Calculated band gap, ionisation energy and electron affinity of films with (100) faces

The following 14 films with (100) faces were calculated with vdW-DF-C09, using SIESTA. For each crystal the table shows the band gap, ionisation energy and electron affinity. The crystal structures had been relaxed with PBE before these calculations.

| crystal | crystal structure | film | band gap (eV) | ionisation energy (eV) | electron affinity (eV) |
|---|---|---|---|---|---|
| ZrHfO4(100) | I-4m2 | 4.0 Å | 4.4 | 7.21 | 2.85 |
| TiWO5(100) | Pmn2_1 | 3.8 Å | 2.6 | 6.77 | 4.15 |
| ScInO3(100) | C2/m | 17.5 Å | 1.9 | 6.09 | 4.16 |
| Sr2ZrTiO6(100) | I4/m | 8.5 Å | 2.9 | 5.87 | 3.01 |
| BaSrHf2O6(100) | I-42m | 11.7 Å | 3.7 | 5.62 | 1.95 |
| Al3AsP2(100) | I-4m2 | 7.9 Å | 1.2 | 5.52 | 4.28 |
| AlFeF5(100) | Immm | 3.6 Å | 0.3 | 5.36 | 5.04 |
| AlGa2As3(100) | Imm2 | 10.2 Å | 0.9 | 5.04 | 4.16 |
| Si2GeC(100) | Pmn2_1 | 12.4 Å | 0.2 | 4.94 | 4.71 |
| BaFe2P2O8(100) | P-1 | 8.1 Å | 0.3 | 4.56 | 4.25 |
| Sc3Al2N5(100) | C2/m | 13.9 Å | 0.9 | 4.54 | 3.62 |
| Ge3Sn2(100) | C2/m | 12.5 Å, H-capped | 0.2 | 4.50 | 4.31 |
| CdSn2O3(100) | C2/m | 9.1 Å | 1.5 | 4.45 | 2.93 |
| Cs2S3(100) | Cmc2_1 | 15.7 Å | 1.4 | 3.82 | 2.39 |

Crystals with a larger band gap mostly have a smaller electron affinity, though this is a tendency and not a strict rule. Compare TiWO5(100) with Cs2S3(100). Although TiWO5(100) has the larger band gap (2.6 eV versus 1.4 eV), its electron affinity of 4.15 eV is larger than the 2.39 eV of Cs2S3(100). If we separate out the 7 crystals that contain oxygen, their mean band gap comes to 2.5 eV, against 0.7 eV for the rest.